Computed values of density of states near the Fermi level and basal-plane phonon-limited resistivity at 300 K across crystals that contain zinc

The table below lists the density of states near the Fermi level and basal-plane phonon-limited resistivity at 300 K of 11 crystals that contain zinc, calculated with r2SCAN in the unnamed plane-wave code. The mean atomic mass requires no calculation of the crystal, as it is fixed by the chemical formula.

| crystal | structure | DOS within 0.2 eV of the Fermi level (states/eV per atom) | basal-plane phonon-limited resistivity at 300 K (μΩ cm) | mean atomic mass (u) |
|---|---|---|---|---|
| Li3Zn2 | R-3m | 0.32 | 11.5 | 30 |
| ZnNi | P4/mmm | 0.28 | 5.0 | 62 |
| ZnCu | NiAs type | 0.29 | 4.1 | 64 |
| SrZn5 | P6/mmm | 0.35 | 18.3 | 69 |
| Y3Zn2Cu | P4/mmm | 0.76 | 47.7 | 77 |
| LaZnSi | P6_3/mmc | 0.63 | 46.8 | 77 |
| LaZn5 | P6/mmm | 0.36 | 37.8 | 78 |
| ZnPd | P4/mmm | 0.21 | 5.0 | 86 |
| Zn3Pt | P-6m2 | 0.34 | 10.1 | 98 |
| ZnPt | P4/mmm | 0.21 | 3.7 | 130 |
| ZnPt | WC type | 0.44 | 6.8 | 130 |

Crystals with a higher density of states near the Fermi level tend to have a higher basal-plane phonon-limited resistivity at 300 K as well, although the relation is not strict. The tendency does not hold for ZnPt (WC type) and Li3Zn2: with 0.44 states/eV per atom the density of states near the Fermi level of ZnPt (WC type) is higher than the 0.32 states/eV per atom of Li3Zn2, while the basal-plane phonon-limited resistivity at 300 K of ZnPt (WC type), 6.8 μΩ cm, is lower than that of Li3Zn2, 11.5 μΩ cm. The highest basal-plane phonon-limited resistivity at 300 K in the table belongs to Y3Zn2Cu (47.7 μΩ cm), the lowest to ZnPt (P4/mmm) (3.7 μΩ cm).